**Computed substitution energy and change in volume per atom for a set of gallium-doped crystals**

Calculated values of substitution energy and change in volume per atom are given for 9 gallium-doped crystals. All calculations were carried out in SevenNet 0.13.0 at the SevenNet-0 level.

| crystal | crystal structure | defect | substitution energy (eV) | change in volume (%) |
|---|---|---|---|---|
| Al2PbO4 | Ama2 | Ga-doped, cell of 42 atoms | 2.95 | 0.6 |
| Al2O3 | R-3c | Ga-doped, cell of 40 atoms | 3.02 | 0.9 |
| SiC | Imm2 | Ga-doped, cell of 30 atoms | 0.24 | 1.1 |
| MnAl2Ni3 | P4/mmm | Ga-doped, cell of 24 atoms | 1.53 | 3.5 |
| Si2Ge3Sn | P3m1 | Ga-doped, cell of 24 atoms | −0.39 | −2.2 |
| AlIn | R-3m | Ga-doped, cell of 32 atoms | −0.25 | −0.9 |
| WN | wurtzite | Ga-doped, cell of 36 atoms | 0.14 | −0.4 |
| In2SbAs | R3m | Ga-doped, cell of 28 atoms | −0.03 | −1.5 |
| Cr2AlB2 | Cmmm | Ga-doped, +1% biaxial strain in the (100) plane, cell of 25 atoms | 0.60 | 0.0 |

A broad positive relation between substitution energy and change in volume per atom is observed: a higher substitution energy mostly goes with a larger change in volume per atom. Compare Ga-doped Al2PbO4 and Ga-doped SiC: the substitution energy is higher for Ga-doped Al2PbO4 (2.95 eV against 0.24 eV), whereas the change in volume per atom of Ga-doped Al2PbO4 is smaller (0.6 % against 1.1 %). This does not follow the tendency. Of the crystals listed, Ga-doped MnAl2Ni3 has the largest change in volume per atom, 3.5 %, and Ga-doped Si2Ge3Sn has the smallest change in volume per atom, −2.2 %. Averaged over the 5 crystals that contain aluminium, the change in volume per atom is 0.8 %. For the remaining crystals the mean is −0.8 %.

All defects are taken as neutral. Their energies are given for exchange of atoms with the pure elements.